# Computed electron affinity and ionisation energy for sheets that contain antimony

We computed the electron affinity and ionisation energy of 11 sheets that contain antimony at the r2SCAN+rVV10 level in VASP 6.6.1, and the table gathers the values. We used structures that had previously been relaxed with PBE+D3(BJ).

```
crystal,form,electron affinity (eV),ionisation energy (eV)
BiSb3Te5Se,2 layers,4.4,4.9
BiSbTe3,2 layers,4.3,4.9
Sb2Te2Se,2 layers,4.6,5.2
SbBrO,single layer,5.0,7.0
BiSbTe2Se,3 layers,4.5,4.9
GaSbTeSe2,2 layers,4.8,5.2
BiSbTeSe2,2 layers,4.7,5.5
MnBiSbTe4,2 layers,4.0,4.5
Sb2Te3,single layer,4.1,5.0
Sb2TeSe2,2 layers,4.6,5.2
Sb2Te2O,2 layers,4.2,4.7
```

Broadly, where the ionisation energy is higher, the electron affinity is larger too. Compare Sb2Te3 and BiSb3Te5Se. Sb2Te3 has the higher ionisation energy, 5.0 eV against 4.9 eV, yet the electron affinity of Sb2Te3, at 4.1 eV, is smaller than the 4.4 eV of BiSb3Te5Se. Splitting the table, we find a mean electron affinity of 4.6 eV for the 6 crystals that contain selenium and of 4.3 eV for all others. The electron affinity ranges from 4.0 eV for MnBiSbTe4 to 5.0 eV for SbBrO.